# Films with (001) faces and their band gap, electron affinity and ionisation energy

We calculated band gap, electron affinity and ionisation energy for 19 films with (001) faces with PBE, using VASP, and put the results in the table below. The geometries come from an earlier relaxation with PBEsol.

| crystal | crystal structure | film | band gap (eV) | electron affinity (eV) | ionisation energy (eV) |
|---|---|---|---|---|---|
| La2O3(001) | P-3m1 | 18.1 Å | 4.0 | 1.468 | 5.5 |
| ZrO2(001) | P2_1/c | 7.8 Å | 3.9 | 3.207 | 7.1 |
| LiAlO2(001) | P4_12_12 | 9.4 Å | 3.9 | 2.436 | 6.3 |
| ZrHfO4(001) | P2_1/c | 10.7 Å | 3.6 | 2.940 | 6.5 |
| HfO2(001) | I4_1/amd | 13.1 Å | 3.6 | 2.316 | 5.9 |
| SnF2(001) | P4_12_12 | 10.3 Å | 2.9 | 2.499 | 5.4 |
| TiO2(001) | Pnma | 18.0 Å | 2.6 | 3.966 | 6.6 |
| MoPbO4(001) | I4_1/a | 12.0 Å | 2.5 | 4.436 | 7.0 |
| SiGeN2O(001) | P2_1 | 4.8 Å | 2.5 | 3.992 | 6.5 |
| Mg2ZnO3(001) | I4/mmm | 12.7 Å | 2.2 | 2.258 | 4.5 |
| Ge(001) | P4_32_12 | 5.3 Å, H-capped | 1.9 | 3.349 | 5.2 |
| InSb(001) | Pa-3 | 4.0 Å | 1.4 | 3.713 | 5.1 |
| Na3SbSe4(001) | I-43m | 18.5 Å | 1.1 | 4.521 | 5.6 |
| PbS(001) | rock salt | 8.9 Å | 0.9 | 3.420 | 4.3 |
| TiSiO4(001) | P2_1 | 4.8 Å | 0.9 | 5.334 | 6.3 |
| Si(001) | diamond | 16.3 Å, H-capped | 0.9 | 3.965 | 4.9 |
| SnSO(001) | P2_13 | 8.6 Å | 0.7 | 5.264 | 6.0 |
| SnTe(001) | rock salt | 9.4 Å | 0.2 | 3.811 | 4.0 |
| FeF2(001) | rutile | 5.6 Å | 0.2 | 4.370 | 4.5 |

- Band gap and electron affinity mostly pull in opposite directions in this table.
- It doesn't hold for MoPbO4(001) compared with PbS(001). Its band gap is larger (2.5 eV against 0.9 eV), yet its electron affinity, at 4.436 eV, is larger than that of PbS(001), at 3.420 eV.
- Take the 11 crystals that contain oxygen: mean band gap 2.8 eV. The others: mean band gap 1.2 eV.